## Crystals with the Heusler structure and their calculated density of states near the Fermi level and Fermi velocity

The table lists the density of states near the Fermi level and Fermi velocity of 9 crystals with the Heusler structure, calculated with LDA in SIESTA. Structural relaxation preceded the calculations and was carried out with PBEsol.

| crystal | DOS within 0.2 eV of the Fermi level (states/eV per atom) | mean Fermi velocity (×10⁵ m/s) |
|---|---|---|
| GaNi2Cu | 0.6 | 4.9 |
| TaGaNi2 | 0.6 | 3.7 |
| Ni2CuW | 0.9 | 2.4 |
| Ag2PdSn | 0.3 | 9.5 |
| MnGaCo2 | 0.6 | 1.9 |
| GaFeCo2 | 0.4 | 4.7 |
| NbGaNi2 | 0.6 | 3.3 |
| LiGa2Ir | 0.4 | 7.9 |
| LiGaPd2 | 0.4 | 6.6 |

Across the table, Fermi velocity and density of states near the Fermi level tend to run in opposite directions: crystals with a higher Fermi velocity mostly have a lower density of states near the Fermi level. GaNi2Cu and GaFeCo2 depart from this tendency. GaNi2Cu has the higher Fermi velocity (4.9 ×10⁵ m/s against 4.7 ×10⁵ m/s), yet its density of states near the Fermi level (0.6 states/eV per atom) is higher than that of GaFeCo2 (0.4 states/eV per atom). Averaged over the 4 crystals that contain nickel, the Fermi velocity is 3.6 ×10⁵ m/s. For the remaining crystals, the mean is 6.1 ×10⁵ m/s. With 9.5 ×10⁵ m/s, Ag2PdSn shows the highest Fermi velocity of the crystals listed, whereas MnGaCo2 shows the lowest Fermi velocity, 1.9 ×10⁵ m/s.